Films that contain magnesium compared by ionisation energy, electron affinity, band gap and surface energy

Here you will find 9 films that contain magnesium, each with its ionisation energy, electron affinity, band gap and surface energy as calculated in GPAW at the PBEsol level.

| crystal | crystal structure | film | ionisation energy (eV) | electron affinity (eV) | band gap (eV) | surface energy (J/m²) |
|---|---|---|---|---|---|---|
| MgSnO3(001) | C2/m | 12.0 Å | 7.1 | 5.01 | 2.11 | 0.9 |
| MgZn2O3(100) | Cmc2_1 | 4.9 Å | 6.4 | 4.11 | 2.24 | 1.1 |
| MgZnSe2(11-20) | P3m1 | 8.2 Å | 6.1 | 3.66 | 2.40 | 0.4 |
| MgCuO2(100) | Pmn2_1 | 6.6 Å | 5.7 | 5.21 | 0.45 | 1.0 |
| MgO(001) | rock salt | 4.2 Å | 5.3 | 1.91 | 3.42 | 1.0 |
| MgSnN2(11-20) | R3m | 6.8 Å | 5.1 | 4.70 | 0.42 | 1.4 |
| CaMgO4(001) | P2_1/c | 5.2 Å | 4.7 | 1.52 | 3.17 | 0.7 |
| Mg2SnS3(010) | Immm | 13.7 Å | 4.3 | 3.32 | 1.03 | 0.3 |
| Mg2Si(110) | antifluorite | 8.9 Å | 3.9 | 3.35 | 0.52 | 0.9 |

Crystals with a larger band gap mostly have a smaller electron affinity. MgSnO3(001) and Mg2Si(110) go against this: MgSnO3(001) has a band gap of 2.11 eV and Mg2Si(110) one of 0.52 eV, but the electron affinity is 5.01 eV for MgSnO3(001) and 3.35 eV for Mg2Si(110), so that of MgSnO3(001) is larger. The largest band gap belongs to MgO(001), and the smallest to MgSnN2(11-20). Splitting the table helps here: 5 crystals contain oxygen, with a mean band gap of 2.28 eV, against 1.09 eV for the others.